Elastic constant C44 and density of states near the Fermi level of crystals that contain silver: calculated values

Listed below are 11 crystals that contain silver together with their elastic constant C44 and density of states near the Fermi level. These quantities were computed with PBEsol, and the calculations were run in Quantum ESPRESSO.

```
crystal,structure,C44 (GPa),DOS within 0.2 eV of the Fermi level (states/eV per atom)
Al3Ag,P-6m2,32,0.31
AgAuSn,I4/mmm,28,0.35
CdAg2Pb,Heusler,9,0.32
CoAg,CsCl type,124,1.09
LiAgPtSn,F-43m,60,0.31
Zn2AgAu,Heusler,66,0.23
TiInAg2,Heusler,78,0.59
SrAg2Ge2,I4/mmm,42,0.30
LiAg2Ge,Heusler,55,0.24
Li2AgPb,F-43m,40,0.26
MgZnAg2,Heusler,61,0.26
```

Of all the entries, CoAg shows the highest elastic constant C44 (124 GPa), while CdAg2Pb shows the lowest elastic constant C44 (9 GPa). In the present set, the density of states near the Fermi level offers no clear indication of the elastic constant C44.